**Point defects in crystals that contain sulfur and their computed substitution energy, change in volume per atom, gap between filled and empty levels and distance to the site's neighbours**

I calculated the substitution energy, change in volume per atom, gap between filled and empty levels and distance to the site's neighbours of 6 point defects in crystals that contain sulfur with LDA, using the unnamed plane-wave code, and put the results in the table below.

| crystal | crystal structure | defect | substitution energy (eV) | change in volume (%) | gap between filled and empty levels (eV) | mean distance to neighbours (Å) |
|---|---|---|---|---|---|---|
| Li3PSeS3 | Cm | Br-doped, cell of 64 atoms | −0.2 | 0.641 | 0.39 | 2.522 |
| TaAu3Te2S2 | Cmm2 | Nb-doped, −0.8% biaxial strain in the (010) plane, cell of 32 atoms | −0.2 | −0.086 | 0.59 | 2.327 |
| W2Se3S | P3m1 | Te-doped, cell of 24 atoms | 0.9 | 1.796 | 0.69 | 2.687 |
| InPS4 | I-4 | Ge-doped, cell of 30 atoms | 1.2 | 0.320 | 0.00 | 2.203 |
| MgSnTeS | R3m | As-doped, cell of 52 atoms | 1.4 | 0.015 | 0.00 | 2.725 |
| GeSnSeS3 | C2/m | As-doped, cell of 24 atoms | 1.6 | 0.364 | 0.00 | 2.634 |

In general, the gap between filled and empty levels goes down as the substitution energy goes up. Where the substitution energy is higher, the gap between filled and empty levels tends to be smaller. It doesn't hold for every pair. For Te-doped W2Se3S I get a substitution energy of 0.9 eV and a gap between filled and empty levels of 0.69 eV, for Br-doped Li3PSeS3 a substitution energy of −0.2 eV and a gap between filled and empty levels of 0.39 eV, so Te-doped W2Se3S has the higher substitution energy but its gap between filled and empty levels is larger. I treated the defects as neutral and took the pure elements as the reference for exchanged atoms.